Listed below are the lattice parameter b and volume per atom of 9 crystals of space group P2/m that contain selenium. All values are calculated, with PBEsol as the method and CP2K 2026.2 as the program.

| crystal | b (Å) | volume per atom (Å³) |
|---|---|---|
| SnPbTeSe | 4.434 | 30.9 |
| Pb4TeSeS2 | 4.368 | 29.5 |
| CsLuSeS | 4.056 | 28.8 |
| TaNbSe5 | 3.942 | 28.2 |
| Ge2Sn4Te3Se3 | 4.292 | 27.9 |
| Pb4TeSeSO | 4.315 | 27.5 |
| AuBiSe4 | 3.939 | 25.4 |
| ZrCrAgSe4 | 3.730 | 22.5 |
| NbVMo2Se8 | 3.288 | 19.5 |

The values of lattice parameter b are bounded by those of SnPbTeSe and NbVMo2Se8, at 4.434 Å and 3.288 Å respectively. A larger lattice parameter b is, for the most part, accompanied by a larger volume per atom. One departure from the trend concerns Pb4TeSeSO and CsLuSeS. With a lattice parameter b of 4.315 Å, Pb4TeSeSO lies above CsLuSeS at 4.056 Å, but its volume per atom, 27.5 Å³, is smaller than that of CsLuSeS, 28.8 Å³. The 4 crystals that contain tellurium have a mean lattice parameter b of 4.352 Å, compared with 3.791 Å for the others.